Here are 10 crystals of space group P6/mmm, with their density of states near the Fermi level and volume per atom as calculated with LDA using Quantum ESPRESSO. The mean atomic mass is not a result of the calculations. It follows directly from the chemical formula.

```json
[
  {"crystal": "RhPb", "DOS within 0.2 eV of the Fermi level (states/eV per atom)": 0.4, "mean atomic mass (u)": 155.06, "volume per atom (Å³)": 20.0},
  {"crystal": "FePb", "DOS within 0.2 eV of the Fermi level (states/eV per atom)": 0.9, "mean atomic mass (u)": 131.52, "volume per atom (Å³)": 18.2},
  {"crystal": "BaPd5", "DOS within 0.2 eV of the Fermi level (states/eV per atom)": 0.9, "mean atomic mass (u)": 111.57, "volume per atom (Å³)": 18.3},
  {"crystal": "SrPd5", "DOS within 0.2 eV of the Fermi level (states/eV per atom)": 0.9, "mean atomic mass (u)": 103.29, "volume per atom (Å³)": 17.6},
  {"crystal": "CaPd5", "DOS within 0.2 eV of the Fermi level (states/eV per atom)": 0.8, "mean atomic mass (u)": 95.36, "volume per atom (Å³)": 17.0},
  {"crystal": "YZn5", "DOS within 0.2 eV of the Fermi level (states/eV per atom)": 0.3, "mean atomic mass (u)": 69.30, "volume per atom (Å³)": 15.5},
  {"crystal": "BaSi2", "DOS within 0.2 eV of the Fermi level (states/eV per atom)": 0.6, "mean atomic mass (u)": 64.50, "volume per atom (Å³)": 23.7},
  {"crystal": "ZrP2", "DOS within 0.2 eV of the Fermi level (states/eV per atom)": 0.6, "mean atomic mass (u)": 51.06, "volume per atom (Å³)": 15.7},
  {"crystal": "Ti", "DOS within 0.2 eV of the Fermi level (states/eV per atom)": 1.0, "mean atomic mass (u)": 47.87, "volume per atom (Å³)": 15.9},
  {"crystal": "TiB2", "DOS within 0.2 eV of the Fermi level (states/eV per atom)": 0.1, "mean atomic mass (u)": 23.16, "volume per atom (Å³)": 8.2}
]
```

Looking at volume per atom alone, BaSi2 leads with 23.7 Å³, and TiB2 trails with 8.2 Å³. As a rule, mean atomic mass and volume per atom rise together in this table. FePb and BaSi2 go against this tendency. FePb has the higher mean atomic mass (131.52 u against 64.50 u), yet its volume per atom is smaller than that of BaSi2: 18.2 Å³ compared with 23.7 Å³. The comparison of YZn5 with Ti runs against the trend as well. Although YZn5 has the higher mean atomic mass (69.30 u versus 47.87 u), the volume per atom of YZn5, at 15.5 Å³, is smaller than the 15.9 Å³ found for Ti. Consider CaPd5 17.0 Å³, SrPd5 17.6 Å³, BaPd5 18.3 Å³. Each step replaces one element by the one below it in the periodic table, and each step raises the volume per atom.